For 8 crystals that contain tin, the Young's modulus, transverse speed of sound and mean nearest-neighbour distance were calculated in VASP at the r2SCAN level and are listed in the table.

\begin{tabular}{lrrr}
\hline
crystal & Young's modulus (GPa) & transverse speed of sound (km/s) & mean nearest-neighbour distance (Å) \\
\hline
SnO2 (Pbcn) & 239 & 3.626 & 2.038 \\
Cd2SnO4 (Pbam) & 144 & 2.658 & 2.133 \\
Al3Ni4Sn (Im-3m) & 187 & 3.163 & 2.544 \\
In2CdSnAs2P2 (Fmm2) & 78 & 2.415 & 2.570 \\
FeRu2Sn (Heusler) & 262 & 3.080 & 2.680 \\
Sn4TeSe2S (Pmmm) & 61 & 1.973 & 2.965 \\
Sn3PbSe2S2 (P4/mmm) & 79 & 2.244 & 2.978 \\
CsSnBr3 (cubic perovskite) & 26 & 1.554 & 3.151 \\
\hline
\end{tabular}

Across the table the Young's modulus ranges from 26 GPa for CsSnBr3 to 262 GPa for FeRu2Sn. Sorting by Young's modulus roughly sorts by transverse speed of sound too: a higher Young's modulus mostly goes with a higher transverse speed of sound. FeRu2Sn goes against this tendency. Its Young's modulus is higher than that of SnO2 (262 GPa against 239 GPa), yet its transverse speed of sound is lower (3.080 km/s against 3.626 km/s).

Not every crystal listed here is known to be possible to make, and some exist only as calculations.